Results for films that contain carbon: surface energy, work function, mean nearest-neighbour distance and density of states near the Fermi level

For 8 films that contain carbon we calculated the surface energy, work function, mean nearest-neighbour distance and density of states near the Fermi level with PBE in the unnamed plane-wave code, and the results are in the table below.

| crystal | crystal structure | film | surface energy (J/m²) | work function (eV) | mean nearest-neighbour distance (Å) | DOS within 0.2 eV of the Fermi level (states/eV per atom) |
|---|---|---|---|---|---|---|
| Si3GeC2(100) | I-4m2 | 9.8 Å | 0.96 | 4.5 | 1.97 | 0.1 |
| Hf2TiWC4(010) | C2/m | 4.8 Å | 3.30 | 3.8 | 2.14 | 0.5 |
| Ta3CN2(010) | Amm2 | 13.8 Å | 3.04 | 4.4 | 2.07 | 0.4 |
| Hf5C2N3(100) | R-3m | 8.4 Å | 3.39 | 4.8 | 2.14 | 0.5 |
| NbC(001) | rock salt | 13.5 Å | 1.36 | 3.6 | 2.18 | 0.3 |
| Ti6CN5(001) | Cmmm | 19.2 Å | 1.14 | 2.9 | 2.10 | 0.4 |
| HfTa2Mo2C5(110) | C2/m | 5.9 Å | 2.84 | 3.9 | 2.03 | 0.4 |
| Ta4NbC5(100) | C2/m | 4.6 Å | 3.51 | 4.5 | 2.06 | 0.5 |

On the whole, the surface energy and the density of states near the Fermi level go up together: a higher surface energy tends to come with a higher density of states near the Fermi level. NbC(001) and Ti6CN5(001) go the other way. Although the surface energy of NbC(001) (1.36 J/m²) is higher than that of Ti6CN5(001) (1.14 J/m²), the density of states near the Fermi level of NbC(001) (0.3 states/eV per atom) is lower than that of Ti6CN5(001) (0.4 states/eV per atom).